**Volume per atom and band gap for a set of crystals of space group Cmm2 that contain oxygen**

This table gives calculated values of the volume per atom and band gap for 11 crystals of space group Cmm2 that contain oxygen. The calculations used r2SCAN as implemented in VASP.

```
crystal    volume per atom (Å³)  band gap (eV)
Ir2RuWO8                   10.9           0.00
IrRuW2O8                   11.1           0.00
CuSn2O3                    17.2           0.00
Hf2VIrO8                   11.3           0.22
Hf2NbIrO8                  11.9           0.83
WMoO6                      14.1           1.45
Ta2MoO8                    13.9           1.58
TiGeSn2O8                  11.0           2.36
HfGeSn2O8                  11.5           2.57
ZrGeSn2O8                  11.6           2.58
Hf2SiGeO8                  10.4           3.45
```

Among these crystals, the volume per atom is largest for CuSn2O3 and smallest for Hf2SiGeO8, at 17.2 Å³ and 10.4 Å³ respectively. Knowing the volume per atom of a crystal in this table says little about its band gap. The series TiGeSn2O8 11.0 Å³, ZrGeSn2O8 11.6 Å³, HfGeSn2O8 11.5 Å³ differs only in one element, taken from successive rows of the same group. The volume per atom does not follow a steady trend along it.